This table holds calculated net spin moment per atom and degree of spin polarisation near the Fermi level of 10 crystals that contain iron. Method: LAK, program: VASP. The structures used here are PBEsol relaxations. Unlike the other columns, mean atomic mass needs no calculation beyond the formula.

| crystal | structure | net moment per atom (μB) | degree of spin polarisation (%) | mean atomic mass (u) |
|---|---|---|---|---|
| Fe2PdPt | I4/mmm | 1.749 | 57 | 103.30 |
| FeNi2Pt | Pmma | 1.331 | 55 | 92.08 |
| Fe2Co3Pd3 | P-4m2 | 1.575 | 55 | 75.97 |
| DyFeCo4 | P-6m2 | 2.306 | 80 | 75.68 |
| DyFeNi4 | P-6m2 | 1.550 | 79 | 75.52 |
| Fe2CoNi4Pt | Pmmm | 1.423 | 25 | 75.06 |
| Fe4Co2NiPt | Amm2 | 2.090 | 62 | 74.38 |
| Fe2Co3Ni3 | P-4m2 | 1.628 | 56 | 58.07 |
| MnFeNi6 | P4/mmm | 1.380 | 25 | 57.87 |
| TaFe2B4 | Immm | 0.617 | 43 | 47.98 |

Fe2Co3Pd3 and DyFeNi4 have nearly the same net spin moment per atom, 1.575 μB and 1.550 μB, but their degree of spin polarisation near the Fermi level differs clearly: 55 % against 79 %. Where the net spin moment per atom is larger, the degree of spin polarisation near the Fermi level is usually higher too. The trend fails for Fe2PdPt against DyFeNi4. Net spin moment per atom: 1.749 μB and 1.550 μB. Degree of spin polarisation near the Fermi level: 57 % and 79 %. So Fe2PdPt has the larger net spin moment per atom, yet its degree of spin polarisation near the Fermi level is lower.